# Surface energy and mean nearest-neighbour distance for films with (110) faces

Below are 13 films with (110) faces with their surface energy and mean nearest-neighbour distance. All values come from PBEsol calculations run in Quantum ESPRESSO 7.5.

| crystal | crystal structure | film | surface energy (J/m²) | mean nearest-neighbour distance (Å) |
|---|---|---|---|---|
| ZrNi(110) | Cmcm | 9.3 Å | 2.170 | 2.559 |
| Ca2AuN(110) | Cmcm | 10.3 Å | 1.086 | 2.417 |
| InAlN2(110) | I-42d | 6.6 Å | 1.919 | 1.903 |
| Mg2Si(110) | antifluorite | 11.2 Å | 0.898 | 2.703 |
| PbS(110) | rock salt | 8.3 Å | 0.373 | 2.732 |
| AlP(110) | zinc blende | 3.9 Å | 0.814 | 2.291 |
| Ti(110) | fcc | 22.9 Å | 2.078 | 2.819 |
| Ga2InAs3(110) | Cmc2_1 | 4.0 Å | 0.476 | 2.435 |
| Rb2ICl(110) | P4/mmm | 5.8 Å | 0.137 | 3.342 |
| HfTiCuRu(110) | P4mm | 6.6 Å | 2.034 | 2.585 |
| SiO2(110) | rutile | 8.9 Å | 1.434 | 1.735 |
| PdPt(110) | P4/mmm | 13.6 Å | 2.152 | 2.719 |
| Al2Cu(110) | antifluorite | 4.0 Å | 1.408 | 2.457 |

The mean nearest-neighbour distance and the surface energy show no clear relation in this table. Similar mean nearest-neighbour distances do not imply similar surface energies: Ga2InAs3(110) and Al2Cu(110) have mean nearest-neighbour distances of 2.435 Å and 2.457 Å but surface energies of 0.476 J/m² and 1.408 J/m². Across the table the mean nearest-neighbour distance ranges from 1.735 Å for SiO2(110) to 3.342 Å for Rb2ICl(110).